Below are 9 crystals of two elements with their minimum optical phonon frequency, volume per atom and minimum direct gap, all computed with r2SCAN+D3(BJ) using the unnamed code.

```
crystal,min. optical phonon at Γ (cm⁻¹),volume per atom (Å³),minimum direct gap (eV)
InSe (P-6m2),17.6,29.562,0.8
As2S3 (C2/m),57.6,21.707,1.2
GaSe (P6_3/mmc),17.9,24.585,1.5
WS2 (P6_3/mmc),25.7,17.969,1.9
ZnSe (P4/nmm),85.8,22.169,2.1
Lu2O3 (Ia-3),82.0,13.785,4.1
GeO2 (CdI2 type),431.1,10.854,4.2
MgCl2 (CdI2 type),163.5,22.046,6.4
BeCl2 (Ibam),75.7,21.860,7.3
```

On the whole, the minimum direct gap is larger for crystals whose minimum optical phonon frequency is higher. The tendency fails for ZnSe compared with BeCl2. Its minimum optical phonon frequency is higher (85.8 cm⁻¹ against 75.7 cm⁻¹), but its minimum direct gap is smaller (2.1 eV against 7.3 eV).